The table below lists the Poisson's ratio and volume per atom of 12 crystals that contain tellurium, all calculated with SevenNet-l3i5 in SevenNet.

```
crystal     structure  Poisson's ratio  volume per atom (Å³)
AlCdBiTe          R3m            0.366                  34.9
Zn4TeSeS2          Pm            0.340                  23.4
ZnCdTeSe         Pmm2            0.334                  29.6
Zn2Hg2Te3S       Pmm2            0.331                  30.4
PdPtTe4          C2/m            0.328                  25.7
Co2WTeO8           P2            0.326                  11.5
LiInTe2          R-3m            0.320                  27.8
Zn4CdTe4Se        R3m            0.320                  29.6
Zn3CdTe4        P-43m            0.319                  31.2
GaBiTeO6         P312            0.306                  13.3
Sn3Te2S         P-3m1            0.289                  29.8
Be3CdTe4        P-43m            0.288                  26.2
```

The volume per atom does not follow the Poisson's ratio in any recognisable way in this set. Compare PdPtTe4 and Co2WTeO8. The Poisson's ratio hardly differs (0.328 against 0.326), while the volume per atom differs clearly (25.7 Å³ against 11.5 Å³).